## Calculated distance to the site's neighbours and maximum gap near the Fermi level for a set of point defects in crystals that contain zinc

Here we give the distance to the site's neighbours and maximum gap near the Fermi level for 9 point defects in crystals that contain zinc. These are calculated values, obtained with PBEsol in VASP.

```
crystal    crystal structure                      defect  mean distance to neighbours (Å)  max. gap near the Fermi level (eV)
Mg3ZnO4                Pm-3m  Al-doped, cell of 32 atoms                           1.9487                               1.986
ZnCd3Se4                P3m1                    8.33% Al                           2.4403                               0.536
LiZnP           half-Heusler                      25% Ga                           2.5210                               0.893
Zn2TeSe                 P3m1                      25% Al                           2.5766                               0.310
ZnCr2O4             I4_1/amd  Cu-doped, cell of 28 atoms                           1.9662                               1.210
Zn2TeS                   R3m  Bi-doped, cell of 28 atoms                           2.5996                               0.228
ZnS                   P6_3mc                      25% Au                           2.3937                               0.412
Sc2ZnSnO6                 R3                     8.33% N                           2.1693                               1.997
TiZnO3                   R3c  Au-doped, cell of 40 atoms                           2.2821                               1.615
```

- At the two ends of the distance to the site's neighbours range stand Bi-doped Zn2TeS, at the top with 2.5996 Å, and Al-doped Mg3ZnO4, at the bottom with 1.9487 Å.
- Where the maximum gap near the Fermi level is larger, the distance to the site's neighbours is usually smaller.
- LiZnP with 25% Ga goes against the trend when set beside ZnS with 25% Au. Its maximum gap near the Fermi level is larger, 0.893 eV against 0.412 eV, while its distance to the site's neighbours is larger, 2.5210 Å against 2.3937 Å.